**Computed density, density of states near the Fermi level and volume per atom for crystals that contain nitrogen**

We report the calculated density, density of states near the Fermi level and volume per atom of 8 crystals that contain nitrogen. All values come from AM05 runs in SIESTA.

\begin{tabular}{lrrrr}
\hline
crystal & structure & density (g/cm³) & DOS within 0.2 eV of the Fermi level (states/eV per atom) & volume per atom (Å³) \\
\hline
TiVWN3 & Imm2 & 9.7 & 0.60 & 9.311 \\
TiCr3N2 & Imm2 & 6.6 & 0.62 & 9.722 \\
GaNi3N & Pm-3m & 8.3 & 0.39 & 10.450 \\
ZrMoN2 & P4/mmm & 8.2 & 0.62 & 10.853 \\
Hf3TiN4 & Pmmm & 12.1 & 0.34 & 10.970 \\
HfN & rock salt & 14.0 & 0.29 & 11.411 \\
Zr2Nb2N3 & I4/mmm & 7.7 & 0.46 & 12.589 \\
Ta3NbN2 & P3m1 & 13.9 & 0.39 & 13.219 \\
\hline
\end{tabular}

Although GaNi3N and ZrMoN2 share almost the same density (8.3 g/cm³, 8.2 g/cm³), their densities of states near the Fermi level differ clearly, at 0.39 states/eV per atom and 0.62 states/eV per atom. Crystals with a higher density tend to have a lower density of states near the Fermi level. The trend does not hold for TiVWN3 and GaNi3N. Although the density of TiVWN3 is higher (9.7 g/cm³ versus 8.3 g/cm³), its density of states near the Fermi level, 0.60 states/eV per atom, is higher than that of GaNi3N, 0.39 states/eV per atom.